### Results for sheets that contain tellurium: layer spacing, ionisation energy, mean nearest-neighbour distance and band gap

Below you will find layer spacing, ionisation energy, mean nearest-neighbour distance and band gap of 10 sheets that contain tellurium. The numbers come from HSE06+D3 calculations run in VASP 6.6.1.

| crystal | form | layer spacing (Å) | ionisation energy (eV) | mean nearest-neighbour distance (Å) | band gap (eV) |
|---|---|---|---|---|---|
| Bi2Te3 | 2 layers | 10.6789 | 5.421 | 3.083 | 0.99 |
| Sb2Te2Se | 2 layers | 10.1638 | 5.118 | 2.903 | 0.75 |
| As2Te2S | parallel, Te over As | 9.8115 | 5.071 | 2.734 | 1.22 |
| GeSbTe3 | 2 layers | 7.2336 | 5.023 | 2.648 | 0.89 |
| InGeTe3 | 2 layers | 7.2928 | 5.684 | 2.625 | 1.47 |
| SiBiTe3 | 2 layers | 7.3593 | 5.473 | 2.599 | 1.65 |
| YSiTe3 | 2 layers | 7.4711 | 6.151 | 2.588 | 1.59 |
| SiSbTe3 | 4 layers | 7.2780 | 4.962 | 2.584 | 1.10 |
| InSiTe3 | 2 layers | 7.2733 | 5.614 | 2.561 | 1.28 |
| ScSiTe3 | 2 layers | 7.3188 | 5.821 | 2.551 | 1.28 |

Sorting by ionisation energy mostly sorts by band gap as well: crystals with a higher ionisation energy generally show a larger band gap. Compare Sb2Te2Se with SiSbTe3: Sb2Te2Se has the higher ionisation energy, 5.118 eV against 4.962 eV, and still its band gap is smaller, 0.75 eV against 1.10 eV. ScSiTe3 and SiBiTe3 do not follow the trend either. The ionisation energy of ScSiTe3 is higher (5.821 eV versus 5.473 eV), while its band gap is smaller (1.28 eV versus 1.65 eV for SiBiTe3). For band gap, the range runs from 0.75 eV for Sb2Te2Se up to 1.65 eV for SiBiTe3.